Fermi velocity, volume per atom and density of states near the Fermi level across crystals of space group F-43m that contain palladium

The numbers in this table are calculated, not measured: Fermi velocity, volume per atom and density of states near the Fermi level for 6 crystals of space group F-43m that contain palladium, from PW91 runs in SIESTA. For the mean atomic mass, the formula is all we need, so it isn't a result of the calculations.

```
crystal,mean Fermi velocity (×10⁵ m/s),volume per atom (Å³),DOS within 0.2 eV of the Fermi level (states/eV per atom),mean atomic mass (u)
InNiCuPd,6.022,14.82,0.536,86
LuZnAlPd,6.349,17.38,0.405,93
ScZnAlPd,5.429,16.26,0.427,61
GaNiCuPd,5.558,13.13,0.542,75
Li2InPd,8.720,16.66,0.380,59
NiCuPdSn,6.947,14.89,0.502,87
```

Of all crystals in the table, LuZnAlPd has the largest volume per atom (17.38 Å³) and GaNiCuPd the smallest volume per atom (13.13 Å³). Volume per atom and density of states near the Fermi level tend to move in opposite directions here: where the volume per atom is larger, the density of states near the Fermi level is mostly lower. Not every pair follows it. For LuZnAlPd the volume per atom is 17.38 Å³ and for Li2InPd it is 16.66 Å³, but the density of states near the Fermi level of LuZnAlPd (0.405 states/eV per atom) is higher than that of Li2InPd (0.380 states/eV per atom). On average, the volume per atom is 14.28 Å³ for the 3 crystals that contain nickel and 16.77 Å³ for the others.